Computed minimum optical phonon frequency and elastic constant C33 across crystals of three elements

Collected below are 10 crystals of three elements and their minimum optical phonon frequency and elastic constant C33, each value the result of an r2SCAN+D3(BJ) calculation in VASP.

```
crystal  structure  min. optical phonon at Γ (cm⁻¹)  C33 (GPa)
GaInS2       P-6m2                               26         43
In2TeSe        R3m                               37         28
BiSbTe3        R3m                               43         34
BiSbS3         R3m                               45         38
BiSbSe3        R3m                               46         37
Ga2TeSe        R3m                               57         25
GaInS2         R3m                               68         57
Mg2AsCl       P3m1                               79         99
Al2SbAs      P-4m2                               86        102
InBN2        P-4m2                              250        449
```

InBN2 tops the list for elastic constant C33 with 449 GPa, while Ga2TeSe comes last with 25 GPa. As a rule, minimum optical phonon frequency and elastic constant C33 rise together in this table.

Not every pair fits. With a minimum optical phonon frequency of 57 cm⁻¹, Ga2TeSe is ahead of GaInS2 (P-6m2) at 26 cm⁻¹, but its elastic constant C33 of 25 GPa is lower than the 43 GPa of GaInS2 (P-6m2). The elastic constant C33 declines steadily along BiSbS3 38 GPa, BiSbSe3 37 GPa, BiSbTe3 34 GPa, where one element is swapped for the next one down its group.